For this exercise, the density, maximum atomic spin moment and volume per atom of 16 crystals of space group Cm were calculated with PBEsol, using the unnamed plane-wave code, and collected in the table below.

\begin{tabular}{lrrr}
\hline
crystal & density (g/cm³) & max. spin moment of an atom (μB) & volume per atom (Å³) \\
\hline
Fe4CoNiPt2 & 12.478 & 2.777 & 12.2 \\
CrPd3Pt & 13.139 & 2.686 & 14.3 \\
MgCoHg2O4 & 8.169 & 2.235 & 13.9 \\
Co3PtRh2 & 12.810 & 1.930 & 12.5 \\
Mn5Fe5Si2B4 & 7.114 & 1.887 & 9.5 \\
Al2CoPd6 & 9.936 & 1.810 & 14.0 \\
InCo2Cu & 9.452 & 1.491 & 13.0 \\
Mn2Fe2Co & 9.192 & 1.032 & 10.1 \\
TiTaV2O8 & 5.297 & 1.005 & 12.0 \\
CrNi10W & 10.494 & 0.687 & 10.8 \\
ZrTiV2O8 & 4.169 & 0.643 & 12.2 \\
ZnCuSi2O6 & 4.792 & 0.464 & 9.7 \\
V2CrRh5 & 10.652 & 0.364 & 13.0 \\
Ni2Pt3Ir5 & 20.143 & 0.294 & 13.7 \\
NiCu2Pt & 13.002 & 0.170 & 12.2 \\
Nb3Co6CuW3 & 12.352 & 0.066 & 12.9 \\
\hline
\end{tabular}

Of all entries, Fe4CoNiPt2 had the largest maximum atomic spin moment (2.777 μB) and Nb3Co6CuW3 the smallest maximum atomic spin moment (0.066 μB). We found no clear connection between maximum atomic spin moment and volume per atom among these crystals. Taking only the 4 crystals that contain copper, we obtained a mean maximum atomic spin moment of 0.548 μB, compared with 1.446 μB for all others.